### Results for crystals of three elements: formation energy and density of states near the Fermi level

Scope: 14 crystals of three elements. Quantities: formation energy and density of states near the Fermi level. Method: LDA, run in VASP 6.6.1. No calculation is needed for the mean atomic mass, which follows from the formula.

| crystal | formation energy (eV/atom) | DOS within 0.2 eV of the Fermi level (states/eV per atom) | mean atomic mass (u) |
|---|---|---|---|
| GePbBi2 (R3m) | 0.19 | 0.572 | 174.45 |
| NiCuRu2 (P3m1) | 0.13 | 1.038 | 81.09 |
| ZrV2W3 (Cmmm) | 0.02 | 0.899 | 124.10 |
| LiNiCu2 (P4/mmm) | -0.02 | 0.444 | 48.18 |
| ZrTiPb2 (Pmma) | -0.11 | 0.536 | 138.37 |
| SrAl2Ag2 (I4/mmm) | -0.28 | 0.527 | 71.46 |
| TaNbCo6 (P4/mmm) | -0.31 | 0.975 | 78.43 |
| LiGaNi (P-62m) | -0.32 | 0.408 | 45.12 |
| ZrV2C3 (I4/mmm) | -0.45 | 0.551 | 38.19 |
| TaNbC2 (R-3m) | -0.65 | 0.331 | 74.47 |
| TiVC2 (P4/mmm) | -0.72 | 0.407 | 30.71 |
| Al2PtRh (P4/mmm) | -1.03 | 0.391 | 87.99 |
| TiAl3N4 (P-43m) | -1.55 | 0.480 | 23.11 |
| Ti4CN3 (Pmmm) | -1.90 | 0.379 | 30.69 |

Sorting by density of states near the Fermi level shows a tendency: a higher density of states near the Fermi level is usually paired with a higher formation energy. The tendency does not hold for ZrV2C3 and LiNiCu2. Although ZrV2C3 has the higher density of states near the Fermi level, 0.551 states/eV per atom against 0.444 states/eV per atom, its formation energy of -0.45 eV/atom is lower than the -0.02 eV/atom of LiNiCu2. The comparison of TiAl3N4 with TaNbC2 gives another exception. The values of density of states near the Fermi level are 0.480 states/eV per atom for TiAl3N4 and 0.331 states/eV per atom for TaNbC2, and those of formation energy are -1.55 eV/atom and -0.65 eV/atom. The density of states near the Fermi level of TiAl3N4 is thus higher, while its formation energy is lower. The extremes of density of states near the Fermi level are 1.038 states/eV per atom for NiCuRu2 and 0.331 states/eV per atom for TaNbC2.